**Calculated density, Debye temperature and elastic constant C13 of crystals of space group I-42m**

For 9 crystals of space group I-42m, we calculated the density, Debye temperature and elastic constant C13 using PET-MAD-S 1.6 as implemented in UPET 0.3.1, and the results are collected here.

| crystal | density (g/cm³) | elastic Debye temperature (K) | C13 (GPa) |
|---|---|---|---|
| Si7Pb | 3.8 | 405.71 | 54 |
| TiTl2CdTe4 | 6.8 | 132.78 | 14 |
| Al2GaBN4 | 4.2 | 933.49 | 163 |
| Si7C | 2.5 | 683.28 | 73 |
| Cu2HgSiS4 | 5.2 | 289.28 | 62 |
| TiAg4S4 | 5.1 | 198.15 | 33 |
| Cu2HgSiSe4 | 6.2 | 238.35 | 52 |
| Cu3AsS4 | 4.5 | 341.10 | 67 |
| ScAlIn2N4 | 5.3 | 489.60 | 128 |

Crystals with a higher Debye temperature tend to have a lower density. An exception appears for ScAlIn2N4 and TiAg4S4, where ScAlIn2N4 has the higher Debye temperature (489.60 K against 198.15 K) but a higher density (5.3 g/cm³ against 5.1 g/cm³). Among these crystals, TiTl2CdTe4 has the highest density (6.8 g/cm³) and Si7C the lowest (2.5 g/cm³).